### Mean nearest-neighbour distance and work function for a set of films that contain silicon

Below are mean nearest-neighbour distance and work function of 13 films that contain silicon. They come from r2SCAN calculations run in the unnamed plane-wave code.

```
crystal             crystal structure                     film  mean nearest-neighbour distance (Å)  work function (eV)
SiGe4Sn3(100)                       –  11 Å, Si at the surface                                 2.64               4.266
ZrSi2(110)                       Fddd                    6.6 Å                                 2.49               3.894
NiRuSi4(101)                   P4/mmm                   15.9 Å                                 2.31               5.145
Th2SiGe(010)                   Pmc2_1                    5.9 Å                                 2.83               3.140
Ti4PdSi2Ge(010)                     –   7 Å, Pd at the surface                                 2.54               4.029
Ir3Si2C(100)                        –    8 Å, C at the surface                                 2.19               5.255
NbMo3Si2Ge2(100)                    –  10 Å, Nb at the surface                                 2.52               3.862
Pt2Si(10-10)                    P-62m                   16.9 Å                                 2.41               5.144
Ni2Ir7Ru5Si14(110)                  –  15 Å, Ni at the surface                                 2.44               4.922
Ni3Si(311)                 Cu3Au type                    7.3 Å                                 2.32               4.692
LaRhSi3(100)                     I4mm                   12.7 Å                                 2.52               3.861
Si13Sn2C5(11-20)                    –   8 Å, Sn at the surface                                 2.02               4.170
ZrTi2Ta3Si6(100)                    –  10 Å, Zr at the surface                                 2.58               3.797
```

For the mean nearest-neighbour distance, Si13Sn2C5(11-20) marks the low end of the table and Th2SiGe(010) the high end. Sorting by the mean nearest-neighbour distance roughly sorts the crystals by the work function in reverse. Pt2Si(10-10) and Si13Sn2C5(11-20) go against the tendency. The mean nearest-neighbour distance is larger for Pt2Si(10-10), at 2.41 Å against 2.02 Å. Its work function is still larger, at 5.144 eV against 4.170 eV.